Crystals that contain sulfur: maximum zone-centre phonon frequency without LO shift and static permittivity

The table lists the maximum zone-centre phonon frequency without LO shift and static permittivity of 13 crystals that contain sulfur, all calculated with PBE+D3(BJ) in the unnamed code.

```
crystal   structure  max. phonon at Γ, no LO shift (cm⁻¹)  static relative permittivity
SiS2           Ibam                                   612                           5.5
SiSnS4        P-4m2                                   578                          10.3
SiSeS          P3m1                                   516                          13.6
Al2SeS        P-3m1                                   478                           8.3
MoS2       P6_3/mmc                                   469                          12.9
W2SeS3         P3m1                                   432                          12.2
WMoSe2S2         Cm                                   429                          13.6
WSeS         P6_3mc                                   416                          12.6
HfSnS4        P-3m1                                   353                          22.3
ZrSnS4        P-3m1                                   352                          25.2
SnS2         P6_3mc                                   350                          15.0
HfS2      CdI2 type                                   331                          30.4
BiSI           Pnma                                   281                          36.4
```

The maximum zone-centre phonon frequency without LO shift and the static permittivity mostly move in opposite directions in this table. One exception involves SiSeS and W2SeS3. Although SiSeS has the higher maximum zone-centre phonon frequency without LO shift, with 516 cm⁻¹ against 432 cm⁻¹, its static permittivity of 13.6 is higher than that of W2SeS3, 12.2. The 3 crystals that contain silicon have a mean static permittivity of 9.8, the others one of 18.9.